Calculated band gap, effective electron mass and effective hole mass of crystals of space group P4/mmm

The following table gives calculated values for the band gap, effective electron mass and effective hole mass of 9 crystals of space group P4/mmm. The calculations were carried out in FLEUR with PBE. Unlike the other columns, the mean atomic mass does not come from the calculations but from the formula of each crystal.

| crystal | band gap (eV) | electron mass (mₑ) | hole mass (mₑ) | mean atomic mass (u) |
|---|---|---|---|---|
| Ag2ClF | 0.3 | 0.327 | 0.7 | 67.55 |
| BaSrH4 | 0.8 | 0.522 | 0.4 | 38.16 |
| YSc2InN4 | 0.3 | 0.241 | 0.4 | 43.71 |
| Na2BrF | 4.5 | 0.422 | 1.6 | 36.22 |
| SnPb3Te4 | 0.4 | 0.130 | 0.1 | 156.34 |
| Li6BiAs | 0.5 | 0.351 | 0.3 | 40.69 |
| YAlN2 | 0.3 | 0.068 | 0.2 | 35.98 |
| LaLuAl2O6 | 3.2 | 0.533 | 1.6 | 46.38 |
| Sr2InAgO4 | 1.2 | 0.302 | 0.6 | 57.74 |

Broadly speaking, the effective electron mass increases with the band gap in this set, so that a larger band gap generally means a larger effective electron mass. Not every crystal fits this picture. For SnPb3Te4 the band gap is 0.4 eV, which is larger than the 0.3 eV of Ag2ClF, but for Ag2ClF the effective electron mass is 0.327 mₑ, and that of SnPb3Te4, 0.130 mₑ, is smaller.

It is worth knowing that PBE usually gives band gaps smaller than those found in measurements.